Crystals of space group P2/m that contain selenium: mean nearest-neighbour distance and density of states near the Fermi level

Each row is one of 6 crystals of space group P2/m that contain selenium. The columns hold mean nearest-neighbour distance and density of states near the Fermi level. The values come from PBEsol calculations run in Quantum ESPRESSO.

```
crystal     mean nearest-neighbour distance (Å)  DOS within 0.2 eV of the Fermi level (states/eV per atom)
PtSnSe4                                   2.564                                                       0.37
ZrTaTe2Se2                                2.679                                                       0.51
NiCuSe2S2                                 2.286                                                       0.54
ZrNbTe2Se2                                2.684                                                       0.57
MnCr3Se4                                  2.573                                                       0.60
Nb2Se5                                    2.493                                                       0.64
```

In this table, density of states near the Fermi level and mean nearest-neighbour distance show no clear relation. The mean nearest-neighbour distance ranges from 2.286 Å for NiCuSe2S2 to 2.684 Å for ZrNbTe2Se2.